Survey of crystals of space group P4/mmm with respect to formation energy and density of states near the Fermi level

For 10 crystals of space group P4/mmm, the formation energy and density of states near the Fermi level were calculated with r2SCAN using GPAW. The results are collected in the following table. Mean atomic masses are included for reference. They follow from the formula and are not outputs of the calculations.

| crystal | mean atomic mass (u) | formation energy (eV/atom) | DOS within 0.2 eV of the Fermi level (states/eV per atom) |
|---|---|---|---|
| Ta3As5 | 114.7 | 0.059 | 0.7 |
| TaNbRu6 | 110.0 | −0.176 | 1.1 |
| NiSi | 43.4 | −0.237 | 0.4 |
| Mg4PbSb2P2 | 67.8 | −0.315 | 0.6 |
| ZrMoC2 | 52.8 | −0.446 | 0.4 |
| Al2CuPt | 78.1 | −0.618 | 0.2 |
| SrCaSn2Se6 | 83.9 | −0.755 | 0.5 |
| BaSrPb2O6 | 73.5 | −1.868 | 0.2 |
| Al2SnPbO6 | 47.6 | −2.002 | 0.2 |
| Ba2TaRuO6 | 65.3 | −2.685 | 0.2 |

Dividing the table into the 3 crystals that contain oxygen and the remainder gives mean densities of states near the Fermi level of 0.2 states/eV per atom and 0.6 states/eV per atom, respectively. In general, the formation energy is higher where the density of states near the Fermi level is higher, with some exceptions. The tendency does not hold for SrCaSn2Se6 and NiSi: with 0.5 states/eV per atom the density of states near the Fermi level of SrCaSn2Se6 is higher than the 0.4 states/eV per atom of NiSi, while the formation energy of SrCaSn2Se6, −0.755 eV/atom, is lower than that of NiSi, −0.237 eV/atom.